We report the volume per atom and formation energy of 12 crystals that contain fluorine, calculated at the SevenNet-0 level with SevenNet 0.13.0. Values of the mean atomic mass are derived from the formula rather than from the calculations.

| crystal | structure | mean atomic mass (u) | volume per atom (Å³) | formation energy (eV/atom) |
|---|---|---|---|---|
| GaF3 | R-3c | 32 | 12.545 | -2.579 |
| K2LiAlF6 | Fm-3m | 23 | 12.697 | -3.201 |
| Ti2NClF2 | Pmmm | 31 | 13.659 | -2.310 |
| SrCuOF | P4/nmm | 47 | 14.138 | -2.040 |
| Na3Ag2F5 | Immm | 38 | 14.360 | -2.002 |
| HfPb3F10 | Pmmm | 71 | 14.360 | -2.784 |
| LaOF | R-3m | 58 | 16.173 | -3.885 |
| Ba3Y2O5F2 | I4/mmm | 59 | 18.778 | -3.301 |
| KBaGeO3F | P-6m2 | 45 | 22.271 | -2.215 |
| Rb2SnPbF6 | P4/mmm | 61 | 22.274 | -2.451 |
| NaIF2 | R-3m | 47 | 22.568 | -1.701 |
| CsPbF3 | cubic perovskite | 79 | 23.526 | -2.511 |

A higher mean atomic mass is, for the most part, accompanied by a larger volume per atom. One exception is HfPb3F10 relative to NaIF2. The mean atomic mass is 71 u for HfPb3F10 and 47 u for NaIF2, but the volume per atom of HfPb3F10, 14.360 Å³, is smaller than the 22.568 Å³ of NaIF2.